# Computed elastic constant C33, elastic constant C44, elastic constant C13 and transverse speed of sound, crystals that contain lithium

Below are 6 crystals that contain lithium with their elastic constant C33, elastic constant C44, elastic constant C13 and transverse speed of sound, all calculated with PBEsol using the unnamed code.

```
crystal,C33 (GPa),C44 (GPa),C13 (GPa),transverse speed of sound (km/s)
LiSbSe2 (I4_1/amd),82,21.40,13,2.42
LiInSe2 (I4_1/amd),68,25.41,21,2.31
Li2PbF6 (P321),51,15.59,24,1.78
Li2HfF6 (P-31m),118,46.45,43,2.70
Li2ZrF6 (P-31m),116,46.07,43,3.17
Li2NbF6 (P-31m),110,44.17,44,2.98
```

Of these, Li2NbF6 has the highest elastic constant C13 (44 GPa) and LiSbSe2 the lowest elastic constant C13 (13 GPa). Crystals with a higher elastic constant C13 mostly have a higher transverse speed of sound. Li2PbF6 breaks this tendency: its elastic constant C13 is higher than that of LiSbSe2 (24 GPa against 13 GPa), yet its transverse speed of sound is lower (1.78 km/s against 2.42 km/s).